For 13 crystals that contain iron, density, mean nearest-neighbour distance and maximum atomic spin moment were calculated with PBEsol, using VASP 6.6.1. The table gives the results. Unlike the other columns, the mean atomic mass needs no calculation. The formula fixes it.

```
crystal              density (g/cm³)  mean atomic mass (u)  mean nearest-neighbour distance (Å)  max. spin moment of an atom (μB)
LaSc2FeO6 (I-42m)               5.27                  38.1                               2.0858                               3.9
FeNiC2O6 (R-3)                  4.30                  23.5                               1.4513                               3.7
MnFeCo3Pd3 (P2/m)              10.05                  75.9                               2.5560                               3.4
TaFeSe2O2 (Cmmm)                7.54                  71.1                               2.1589                               2.8
MnFe2CoGe2 (P3m1)               9.08                  61.8                               2.4100                               2.8
AlFeCoNi (I4/mmm)               7.40                  50.1                               2.4406                               2.6
Fe2Co3Ni (Pmm2)                 9.01                  57.9                               2.4576                               2.5
FeCoNi2 (P4mm)                  9.11                  58.0                               2.4379                               2.5
FeCo3 (C2/c)                    9.12                  58.2                               2.4334                               2.5
Fe3Co4Ni (P-6m2)                9.01                  57.7                               2.4577                               2.3
ScFeBC (P4mm)                   4.85                  30.9                               1.8348                               1.5
Lu2Fe3Ru3Si4 (P2/m)             8.98                  77.8                               2.4418                               1.4
TiFe3N (Pm-3m)                  7.50                  45.9                               2.0048                               0.5
```

Crystals with a higher density mostly have a higher mean atomic mass as well. The tendency does not always hold. For FeCoNi2, the density is higher than for Lu2Fe3Ru3Si4 (9.11 g/cm³ against 8.98 g/cm³), and still its mean atomic mass is lower (58.0 u against 77.8 u). Likewise, Fe2Co3Ni does not follow the rule when set against TaFeSe2O2. Its density is higher (9.01 g/cm³ against 7.54 g/cm³), but its mean atomic mass is lower (57.9 u against 71.1 u). Volume per atom decides it. For TaFeSe2O2 it is 15.7 Å³, for Fe2Co3Ni only 10.7 Å³. Because density is mean atomic mass over volume per atom, TaFeSe2O2 ends up less dense than Fe2Co3Ni in spite of its heavier atoms. These results say nothing about whether each crystal can be made. A few exist only on paper.